Computed mean nearest-neighbour distance, lattice parameter b, Debye temperature and formation energy for crystals of space group P2_1 that contain selenium

The table lists the mean nearest-neighbour distance, lattice parameter b, Debye temperature and formation energy of 8 crystals of space group P2_1 that contain selenium, all calculated with PET-OMat-S in UPET.

| crystal | mean nearest-neighbour distance (Å) | b (Å) | elastic Debye temperature (K) | formation energy (eV/atom) |
|---|---|---|---|---|
| Co2SbAsSe2 | 2.42 | 5.9073 | 395.78 | -0.311 |
| AlInAg2Se4 | 2.49 | 6.0226 | 178.29 | -0.450 |
| Ru2TeSe3 | 2.53 | 6.1240 | 387.18 | -0.362 |
| NaBiP2Se6 | 2.36 | 7.5615 | 150.45 | -0.355 |
| RbBiP2Se6 | 2.41 | 7.6711 | 115.10 | -0.410 |
| AgBiP2Se6 | 2.31 | 7.7270 | 124.85 | -0.163 |
| CsBiP2Se6 | 2.42 | 7.7489 | 98.12 | -0.424 |
| LiAgSe | 2.67 | 7.9937 | 148.54 | -0.633 |

Where the Debye temperature is higher, the lattice parameter b is usually smaller. With a Debye temperature of 148.54 K, LiAgSe exceeds RbBiP2Se6 (115.10 K) in this respect, yet the lattice parameter b of LiAgSe, 7.9937 Å, is larger than that of RbBiP2Se6, 7.6711 Å. At 395.78 K, the Debye temperature of Co2SbAsSe2 is the highest in the set. That of CsBiP2Se6, 98.12 K, is the lowest. On average, the Debye temperature is 122.13 K for the 4 crystals that contain phosphorus and 277.45 K for the rest. It remains open from calculations of this kind whether all these crystals can be made, since some exist only on paper.